Calculated formation energy, effective hole mass and band gap of crystals that contain tin

The table lists the formation energy, effective hole mass and band gap of 14 crystals that contain tin, calculated with PBE in GPAW 26.7.0. The column of mean atomic mass follows from the chemical formula and was not calculated.

```
crystal     structure  formation energy (eV/atom)  hole mass (mₑ)  band gap (eV)  mean atomic mass (u)
ZrTi2SnO8        Imm2                     −2.7289             2.1            1.8                 36.14
ZrTiSiSnO8        P-1                     −2.5378             1.9            1.7                 34.49
HfSnO4           P2/c                     −2.5162             2.1            3.2                 60.20
TiSi2SnO8        Pmmn                     −2.3253             1.7            1.8                 29.23
Si3SnO8          P3m1                     −2.2576             2.2            3.1                 27.58
ZrGeSn2O8         I-4                     −1.9822             3.1            1.9                 44.11
SiGe2SnO8          P1                     −1.7826             3.7            2.9                 35.00
SiSn3O8           R-3                     −1.6803             2.9            1.0                 42.68
MgZn2Sn3O6       P3m1                     −1.3280             1.4            0.8                 50.60
HgSnPb4S6       P-3m1                     −0.4306             0.3            0.4                111.70
Ag2SnPbSe4        I-4                     −0.2755             0.7            0.5                107.19
KSn3P3           Pnma                     −0.2262             0.7            1.1                 69.74
SnAs2S4          Pnma                     −0.2059             1.8            0.7                 56.68
Si4GeSn         I-4m2                      0.0973             0.1            0.3                 50.61
```

With 3.7 mₑ, SiGe2SnO8 has the largest effective hole mass of all, while the effective hole mass of Si4GeSn, 0.1 mₑ, is the smallest in the table. The band gap and the effective hole mass mostly rise together: crystals with a larger band gap usually show a larger effective hole mass. Compare TiSi2SnO8 and SiSn3O8: the first has the larger band gap, 1.8 eV against 1.0 eV, but its effective hole mass is smaller, 1.7 mₑ against 2.9 mₑ.

Some of these crystals exist only on paper, and calculations of this kind do not reveal which of them can be made.